### Mean nearest-neighbour distance, lattice parameter c and minimum direct gap of crystals of space group R3c that contain oxygen

Each of the 14 crystals of space group R3c that contain oxygen in the table was calculated with PBE in GPAW, and the table gives the resulting mean nearest-neighbour distance, lattice parameter c and minimum direct gap.

```
crystal	mean nearest-neighbour distance (Å)	c (Å)	minimum direct gap (eV)
ScBiO3	2.111	14.606	3.232
ZrZnO3	2.027	14.519	3.616
LiBiO3	2.062	14.406	0.842
MgHfO3	2.056	14.352	5.144
ZrFeO3	2.070	14.290	0.320
TiMnO3	1.925	14.024	1.052
LiNbO3	1.919	13.999	3.655
ScGaO3	2.002	13.970	3.544
BiFeO3	2.053	13.930	1.095
CdTiO3	1.948	13.924	2.555
MgTiO3	1.902	13.895	3.592
AlBiO3	1.983	13.518	3.054
ScAlO3	1.931	13.373	4.771
MgSiO3	1.826	12.608	5.020
```

In lattice parameter c, the table spans from MgSiO3, at 12.608 Å, up to ScBiO3, at 14.606 Å. On the whole, lattice parameter c and mean nearest-neighbour distance rise together in this table: where the lattice parameter c is larger, the mean nearest-neighbour distance is mostly larger too. The tendency does not hold for LiNbO3 and AlBiO3. Although the lattice parameter c of LiNbO3 is larger (13.999 Å compared with 13.518 Å), its mean nearest-neighbour distance of 1.919 Å is smaller than the 1.983 Å of AlBiO3.